## Films with (110) faces: ionisation energy and band gap

For 9 films with (110) faces, we worked out the ionisation energy and band gap. The method was WC, and the program was GPAW 26.7.0. The table shows the values. Before these calculations, the structures had been relaxed with a different method, PBEsol.

```
crystal         crystal structure                     film  ionisation energy (eV)  band gap (eV)
Zr3Hf2O10(110)                  –   7 Å, Hf at the surface                     6.1          3.323
TlI(110)                        –  15 Å, Tl at the surface                     5.4          1.427
Rb2Tl3I5(110)                   –  15 Å, Rb at the surface                     4.7          1.724
Hg2TeSe(110)                    –   9 Å, Te at the surface                     4.8          0.479
Zr3W2O10(110)                   –    7 Å, W at the surface                     5.0          0.236
CdS(110)              zinc blende                    6.2 Å                     5.9          1.803
InSb(110)             zinc blende                    9.2 Å                     4.5          0.773
InCuSe2(110)                I-42d                    4.1 Å                     5.1          1.360
NaCl(110)               rock salt                    5.9 Å                     6.0          4.086
```

In the table, the band gap ranges from 0.236 eV for Zr3W2O10(110) to 4.086 eV for NaCl(110). So NaCl(110) has the largest band gap and Zr3W2O10(110) the smallest band gap. The ionisation energy and the band gap tend to rise together. A crystal with a higher ionisation energy usually has a larger band gap too. Zr3W2O10(110) does not fit the trend when compared with Rb2Tl3I5(110). It has the higher ionisation energy of the two (5.0 eV and 4.7 eV). However, its band gap is smaller (0.236 eV and 1.724 eV).